Calculated density of states near the Fermi level, distance to the site's neighbours and change in volume per atom for point defects in crystals that contain copper

I calculated the density of states near the Fermi level, distance to the site's neighbours and change in volume per atom of 17 point defects in crystals that contain copper with PBEsol. The program used was VASP 6.6.1. The results are collected in the table.

```
crystal   crystal structure                                                               defect  DOS within 0.4 eV of the Fermi level (states/eV per atom)  mean distance to neighbours (Å)  change in volume (%)
SrCu5                P6/mmm                                                               25% Zr                                                        0.5                           3.0608                 -3.63
CuS                P6_3/mmc                                                              5.56% N                                                        0.3                           1.8960                 -2.85
Al4CuRh                I422                                           Ni-doped, cell of 24 atoms                                                        0.4                           2.4968                 -1.53
AlCu2Ag2                R3m                                                               25% Si                                                        0.3                           2.7148                 -0.53
NbCu2           cubic Laves                                           Fe-doped, cell of 24 atoms                                                        1.2                           2.4414                 -0.32
Nb2AlCu                Pmmm                      25% Ga, −0.5% biaxial strain in the (001) plane                                                        0.6                           2.8029                  0.11
NaCu2           cubic Laves                                           Pb-doped, cell of 24 atoms                                                        0.3                           2.9865                  0.20
CuPt                   R-3m                                           Au-doped, cell of 32 atoms                                                        0.5                           2.6908                  0.46
Al4Ni3Cu             P4/mmm                                           Pt-doped, cell of 32 atoms                                                        0.3                           2.5848                  1.50
Co3Ni4Cu               P3m1                                                             6.25% Pd                                                        1.1                           2.4974                  1.54
CoCu2              fluorite                                                             12.5% Ru                                                        1.3                           2.4399                  1.62
Al4CuRu                I422                                                             6.25% Cd                                                        0.5                           3.0183                  1.90
AlCu                 P4/mmm  Ag-doped, +1.5% biaxial strain in the (001) plane, cell of 32 atoms                                                        0.3                           2.8010                  2.19
AlCu3Ag4               Pmm2                                                               25% Cd                                                        0.3                           2.8249                  2.54
CoCu                   R-3m                                                               25% Al                                                        0.8                           2.5100                  2.80
Ni2CuO4              spinel                                                               25% Pd                                                        0.5                           2.0100                  4.49
CaCuP              P6_3/mmc                                           Pb-doped, cell of 24 atoms                                                        0.3                           2.6303                  5.68
```

In this table, the change in volume per atom and the distance to the site's neighbours are not clearly related. The largest change in volume per atom in the table belongs to Pb-doped CaCuP (5.68 %). The smallest change in volume per atom belongs to SrCu5 with 25% Zr (-3.63 %).